**Calculated density of states near the Fermi level and work function for films that contain molybdenum**

The table below lists density of states near the Fermi level and work function for 7 films that contain molybdenum, all calculated with PBEsol in GPAW 26.7.0. Structures come from an earlier relaxation with r2SCAN.

```
crystal	crystal structure	film	DOS within 0.2 eV of the Fermi level (states/eV per atom)	work function (eV)
MoB2(11-20)	P6/mmm	9.1 Å	0.5	5.44
TiMoC2(10-10)	R-3m	4.4 Å	0.5	4.41
Ti3MoN2(010)	Imm2	4.2 Å	1.0	3.34
Ti2Mo3(100)	C2/m	6.3 Å	1.3	3.44
WMoC(100)	Pca2_1	12.1 Å	0.6	4.31
MoSiC2(11-20)	P3m1	4.6 Å	0.5	4.69
V6Mo(11-20)	R-3	11.1 Å	1.5	4.18
```

The work function runs from 3.34 eV for Ti3MoN2(010) up to 5.44 eV for MoB2(11-20). Density of states near the Fermi level and work function tend to move in opposite directions here: where the density of states near the Fermi level is higher, the work function is mostly smaller. Not every pair follows it. For V6Mo(11-20) the density of states near the Fermi level is 1.5 states/eV per atom and for Ti3MoN2(010) it is 1.0 states/eV per atom, but the work function of V6Mo(11-20) (4.18 eV) is larger than that of Ti3MoN2(010) (3.34 eV).